For 9 point defects in crystals that contain indium, the maximum gap near the Fermi level and maximum shift of a host atom were calculated with r2SCAN, using the unnamed code, and are given below.

```
crystal     crystal structure                                                                                        defect  max. gap near the Fermi level (eV)  max. shift of a host atom (Å)
Al2In2AsP3                 Cm  P vacancy (next to 1 Al and 3 In), +0.5% biaxial strain in the (001) plane, cell of 47 atoms                                0.99                           0.59
GaInN2                   P3m1                                                              H interstitial, cell of 37 atoms                                0.61                           0.58
In6AsP5                  C222                                                              H interstitial, cell of 25 atoms                                0.87                           0.48
AlGa4In3P8                 Pm                                                    In vacancy (site 1 of 3), cell of 31 atoms                                1.27                           0.30
In7As6P                    R3                                                    In vacancy (site 1 of 3), cell of 27 atoms                                0.39                           0.29
MgIn2O4                spinel                                                                   O vacancy, cell of 27 atoms                                1.34                           0.27
AlGa3In2N6               P3m1                                             Al-on-In antisite (site 2 of 2), cell of 36 atoms                                1.07                           0.24
AlIn3N4                  P3m1                                                     N vacancy (site 1 of 4), cell of 31 atoms                                1.10                           0.18
InCuO2               P6_3/mmc                                                                  Cu vacancy, cell of 31 atoms                                0.79                           0.11
```

The calculated maximum shift of a host atom was largest for the P vacancy in Al2In2AsP3 (0.59 Å) and smallest for the Cu vacancy in InCuO2 (0.11 Å). The maximum shifts of a host atom did not follow the maximum gaps near the Fermi level in any clear way. Of the crystals in the table, 3 contain arsenic. Their maximum shift of a host atom averaged 0.45 Å, whereas the others averaged 0.28 Å.